The table below lists density of states near the Fermi level, formation energy and volume per atom for 13 crystals of space group Pmmm that contain cadmium, all calculated at the PBEsol level with VASP. These calculations leave open whether all the crystals can be made, and some are known only on paper.

```json
[
  {"crystal": "Ti2CdPb", "DOS within 0.2 eV of the Fermi level (states/eV per atom)": 0.822, "formation energy (eV/atom)": 0.00, "volume per atom (Å³)": 18.942},
  {"crystal": "CdHg2SnSe4", "DOS within 0.2 eV of the Fermi level (states/eV per atom)": 0.220, "formation energy (eV/atom)": -0.30, "volume per atom (Å³)": 23.479},
  {"crystal": "Cd2Sn2TeS3", "DOS within 0.2 eV of the Fermi level (states/eV per atom)": 0.170, "formation energy (eV/atom)": -0.40, "volume per atom (Å³)": 23.485},
  {"crystal": "GaCdB4", "DOS within 0.2 eV of the Fermi level (states/eV per atom)": 0.239, "formation energy (eV/atom)": 0.46, "volume per atom (Å³)": 10.203},
  {"crystal": "CdSnB4", "DOS within 0.2 eV of the Fermi level (states/eV per atom)": 0.249, "formation energy (eV/atom)": 0.53, "volume per atom (Å³)": 11.400},
  {"crystal": "Cd4Fe4CO", "DOS within 0.2 eV of the Fermi level (states/eV per atom)": 0.876, "formation energy (eV/atom)": 0.70, "volume per atom (Å³)": 15.355},
  {"crystal": "CdHg2SnTe4", "DOS within 0.2 eV of the Fermi level (states/eV per atom)": 0.371, "formation energy (eV/atom)": -0.17, "volume per atom (Å³)": 27.936},
  {"crystal": "CdSiB4", "DOS within 0.2 eV of the Fermi level (states/eV per atom)": 0.210, "formation energy (eV/atom)": 0.52, "volume per atom (Å³)": 9.991},
  {"crystal": "Ti2CdSi", "DOS within 0.2 eV of the Fermi level (states/eV per atom)": 0.914, "formation energy (eV/atom)": -0.31, "volume per atom (Å³)": 15.991},
  {"crystal": "Ga3Cd5", "DOS within 0.2 eV of the Fermi level (states/eV per atom)": 0.377, "formation energy (eV/atom)": 0.06, "volume per atom (Å³)": 20.047},
  {"crystal": "Cd3SnTe2Se2", "DOS within 0.2 eV of the Fermi level (states/eV per atom)": 0.166, "formation energy (eV/atom)": -0.35, "volume per atom (Å³)": 25.641},
  {"crystal": "GaCdCu", "DOS within 0.2 eV of the Fermi level (states/eV per atom)": 0.313, "formation energy (eV/atom)": 0.02, "volume per atom (Å³)": 17.759},
  {"crystal": "LiLaCdSb2", "DOS within 0.2 eV of the Fermi level (states/eV per atom)": 0.370, "formation energy (eV/atom)": -0.61, "volume per atom (Å³)": 25.241}
]
```

In this table, density of states near the Fermi level and formation energy show no clear relation to each other.